**Calculated distance to the site's neighbours, maximum atomic spin moment, change in volume per atom and maximum gap near the Fermi level of point defects in crystals that contain yttrium**

The table lists the distance to the site's neighbours, maximum atomic spin moment, change in volume per atom and maximum gap near the Fermi level of 8 point defects in crystals that contain yttrium, all calculated with PBEsol in VASP.

```
crystal   crystal structure                                                              defect  mean distance to neighbours (Å)  max. spin moment of an atom (μB)  change in volume (%)  max. gap near the Fermi level (eV)
Y2TaNbO8                 P2                                                             12.5% N                            1.967                              0.42                   1.6                                 2.2
Y2Ge2O7                C2/m                                          Ti-doped, cell of 33 atoms                            2.064                              0.83                  -3.5                                 3.8
YAlO3                  R-3c                                                              25% Cd                            2.199                              0.11                  12.0                                 4.2
YAgO2              P6_3/mmc                                           N-doped, cell of 32 atoms                            2.221                              0.40                   0.3                                 2.2
LaY2AlO6                 R3                                                             16.7% N                            2.237                              0.48                   1.4                                 2.7
YTaO4                  C2/c                                          Mg-doped, cell of 24 atoms                            2.335                              0.11                  -1.7                                 3.9
YTiAl2O6                 R3                                                            12.5% Pb                            2.411                              0.86                   4.7                                 1.9
LuYO3                  P3m1  Ba-doped, +1% biaxial strain in the (0001) plane, cell of 30 atoms                            2.523                              0.11                   3.4                                 4.3
```

Ba-doped LuYO3 has the largest distance to the site's neighbours in the table, 2.523 Å, and Y2TaNbO8 with 12.5% N has the smallest, at 1.967 Å. In this table, the change in volume per atom and the distance to the site's neighbours show no clear relation.